Calculated minimum direct gap, electron affinity and mean nearest-neighbour distance, films with (11-20) faces

The table below lists the minimum direct gap, electron affinity and mean nearest-neighbour distance of 15 films with (11-20) faces, all calculated with PBEsol in the unnamed code.

```
crystal,crystal structure,film,minimum direct gap (eV),electron affinity (eV),mean nearest-neighbour distance (Å)
CdSnO3(11-20),R3c,5.5 Å,0.990,5.4,2.0528
Ga2InB2Sb5(11-20),R3m,8.2 Å,0.370,4.4,2.4211
Ga3As2P(11-20),P3m1,9.9 Å,1.203,4.3,2.3858
GaAlAs2(11-20),P3m1,16.0 Å,1.207,4.1,2.4354
GaIn4P5(11-20),R3m,8.2 Å,1.374,4.0,2.4661
Mg3P2(11-20),P-3m1,6.2 Å,0.667,4.0,2.5508
GaSb(11-20),wurtzite,8.6 Å,1.291,3.9,2.6231
Zn2CdHgS4(11-20),P3m1,3.9 Å,2.395,3.7,2.2919
ZnCdSeS(11-20),R3m,4.0 Å,2.251,3.7,2.3667
MgZnCd2S4(11-20),P3m1,4.0 Å,2.775,3.6,2.3504
YAlInN3(11-20),P3m1,9.7 Å,0.520,3.3,2.0542
NaAuSe(11-20),P6_3/mmc,8.8 Å,2.078,3.2,2.5946
Zn5Se2S3(11-20),R3m,3.9 Å,2.814,3.2,2.2633
LiAlO2(11-20),R-3m,14.0 Å,3.633,2.2,1.9071
NaTaO3(11-20),R3c,5.5 Å,3.959,1.9,1.9748
```

Of the crystals in the table, CdSnO3(11-20) had the largest electron affinity (5.4 eV) and NaTaO3(11-20) the smallest electron affinity (1.9 eV). In most cases, a crystal with a larger minimum direct gap showed a smaller electron affinity. One case ran the other way: GaIn4P5(11-20), with the larger minimum direct gap (1.374 eV against 0.520 eV for YAlInN3(11-20)), had an electron affinity of 4.0 eV, larger than the 3.3 eV of YAlInN3(11-20).